I calculated the distance to the site's neighbours and change in volume per atom of 13 point defects in crystals that contain gallium with PBE+D3(BJ) in the unnamed plane-wave code and list the results in the table below.

| crystal | crystal structure | defect | mean distance to neighbours (Å) | change in volume (%) |
|---|---|---|---|---|
| Ga2In2Se3S | P3m1 | 12.5% Pb | 2.725 | 1.88 |
| Al3Ga5Se8 | P3m1 | Si-doped, cell of 64 atoms | 2.422 | −0.44 |
| Ga4Te3Se | P3m1 | Bi-doped, cell of 32 atoms | 2.702 | 1.14 |
| Ga2In2TeSe3 | Cm | P-doped, +1% biaxial strain in the (100) plane, cell of 32 atoms | 2.443 | −1.67 |
| Ga3InSe3S | P3m1 | As-doped, cell of 32 atoms | 2.416 | −0.73 |
| Ga2TeSe | R3m | P-doped, −0.5% biaxial strain in the (0001) plane, cell of 28 atoms | 2.372 | −2.25 |
| Ga2Tl2Se3S | P3m1 | 8.33% P | 2.362 | −1.00 |
| Ga4Te2SeS | P3m1 | Si-doped, cell of 32 atoms | 2.541 | −0.37 |
| GaIn7TeSe7 | P3m1 | Sb-doped, cell of 64 atoms | 2.783 | 0.35 |
| Ga3InTe2Se2 | P3m1 | I-doped, cell of 32 atoms | 2.953 | 0.29 |
| GaIn3Se2S2 | P3m1 | Br-doped, cell of 32 atoms | 2.857 | 1.47 |
| Ga8Te2Se3S3 | P3m1 | Si-doped, cell of 48 atoms | 2.547 | −0.32 |
| GaSe | R3m | Bi-doped, +2% biaxial strain in the (0001) plane, cell of 28 atoms | 2.684 | −0.10 |

I find the largest change in volume per atom for Ga2In2Se3S with 12.5% Pb and the smallest for P-doped Ga2TeSe, at 1.88 % and −2.25 % respectively. As a rule, though not without exceptions, the crystals with a larger change in volume per atom are also those whose distance to the site's neighbours is larger. An exception: Ga2In2Se3S with 12.5% Pb has a larger change in volume per atom than I-doped Ga3InTe2Se2 (1.88 % against 0.29 %), yet its distance to the site's neighbours of 2.725 Å is smaller than the 2.953 Å of I-doped Ga3InTe2Se2. I find another exception in As-doped Ga3InSe3S and P-doped Ga2In2TeSe3. With −0.73 % against −1.67 %, As-doped Ga3InSe3S has the larger change in volume per atom, but its distance to the site's neighbours is smaller than that of P-doped Ga2In2TeSe3, at 2.416 Å compared with 2.443 Å.